For 8 crystals of four elements I computed the minimum direct gaps with HSE06@PBE in GPAW. The table gives the results. I used structures that had been relaxed beforehand with PBEsol. The mean atomic mass is not a calculated result but follows from the formula.

| crystal | structure | mean atomic mass (u) | minimum direct gap (eV) |
|---|---|---|---|
| NaLiAl2O4 | C222_1 | 18.5 | 5.832 |
| ZrHfGe2O8 | P422 | 45.2 | 5.821 |
| K2LiBiCl6 | P4/mmm | 50.7 | 2.170 |
| Y2GaInS6 | P-6m2 | 55.5 | 1.406 |
| Ge4Te2SeS | Cm | 82.1 | 0.685 |
| Rb2TeI3Cl3 | R3m | 87.3 | 2.861 |
| Mg2HgTe2Se | I-4m2 | 97.2 | 1.590 |
| NaAg2SbTe4 | I-42m | 108.9 | 0.848 |

Most crystals with a larger minimum direct gap have a lower mean atomic mass. This does not hold for Rb2TeI3Cl3 and Y2GaInS6. With 2.861 eV against 1.406 eV, Rb2TeI3Cl3 has the larger minimum direct gap, yet its mean atomic mass is higher: 87.3 u against 55.5 u. Mg2HgTe2Se likewise does not follow the tendency when compared with Ge4Te2SeS. Its minimum direct gap is larger (1.590 eV versus 0.685 eV), but its mean atomic mass is higher (97.2 u versus 82.1 u). The minimum direct gap ranges from 0.685 eV for Ge4Te2SeS to 5.832 eV for NaLiAl2O4.